### Volume per atom, net spin moment per atom and formation energy computed for crystals of three elements

This table contains calculated values of volume per atom, net spin moment per atom and formation energy for 12 crystals of three elements. The calculations used PBE and were carried out in VASP 6.6.1. The column for mean atomic mass is derived from the composition alone.

| crystal | mean atomic mass (u) | volume per atom (Å³) | net moment per atom (μB) | formation energy (eV/atom) |
|---|---|---|---|---|
| Mn3Mo3B8 (Pmm2) | 39 | 8.8 | 0.386 | −0.451 |
| Co21B6Sb2 (Fm-3m) | 53 | 10.1 | 0.643 | −0.184 |
| Mn21In2B6 (Fm-3m) | 50 | 10.6 | 0.793 | −0.103 |
| V3Cu3B (Fd-3m) | 51 | 12.2 | 0.000 | 0.013 |
| Li5Ni9As7 (P-6) | 52 | 13.7 | 0.000 | −0.479 |
| CdFe6Ge6 (Cmcm) | 68 | 14.1 | 0.828 | −0.031 |
| CrNiP8 (P-31c) | 36 | 14.1 | 0.000 | −0.242 |
| Co2HgO3 (Cm) | 61 | 14.3 | 0.990 | −0.553 |
| Y3Zn4Fe4 (I-43m) | 68 | 18.6 | 0.602 | −0.085 |
| Zr5Ga3Co (P6_3/mcm) | 80 | 19.1 | 0.000 | −0.468 |
| Lu4CoNi2 (P-3) | 125 | 20.0 | 0.000 | −0.356 |
| Sc9CoW4 (P6_3/mmc) | 86 | 20.4 | 0.000 | 0.054 |

On the whole, volume per atom follows mean atomic mass. Entries with a higher mean atomic mass mostly show a larger volume per atom. The tendency does not hold for Co21B6Sb2 compared with CrNiP8. Although the mean atomic mass of Co21B6Sb2 is higher (53 u against 36 u), its volume per atom, 10.1 Å³, is smaller than the 14.1 Å³ of CrNiP8.